This section collects the volume per atom and density of 9 crystals that contain nitrogen. Every value was obtained from PW91 calculations carried out in SIESTA 5.4.2.

| crystal | structure | volume per atom (Å³) | density (g/cm³) |
|---|---|---|---|
| TiCrCN | Cm | 9.38 | 5.57 |
| BeSiN2 | P-6m2 | 9.75 | 2.77 |
| InBN2 | P3m1 | 10.89 | 5.86 |
| NbMoN2 | P-6 | 11.33 | 7.95 |
| Sc3In2N5 | I4/mmm | 12.22 | 5.90 |
| ZrHfCN | P2_1/m | 12.47 | 9.85 |
| ZrHf2C2N | P-3m1 | 12.52 | 10.74 |
| Zr3HfTi2N4 | Cm | 13.56 | 7.40 |
| Zr3Hf3N4 | Cm | 14.38 | 9.99 |

At 14.38 Å³, the volume per atom of Zr3Hf3N4 is largest among these crystals, and at 9.38 Å³, that of TiCrCN is smallest. In these crystals, a higher density generally goes along with a larger volume per atom. Comparing ZrHfCN with Zr3HfTi2N4 shows a departure from the tendency: ZrHfCN has the higher density (9.85 g/cm³ versus 7.40 g/cm³) but the smaller volume per atom (12.47 Å³ versus 13.56 Å³). A crystal's density equals the mean mass of its atoms divided by the volume each atom occupies. When mass is given in u and volume in Å³, a factor of 1.6605 converts the quotient to g/cm³. Taking the 4 crystals that contain zirconium as one group, their mean volume per atom comes to 13.23 Å³, against 10.71 Å³ for all other crystals in the table.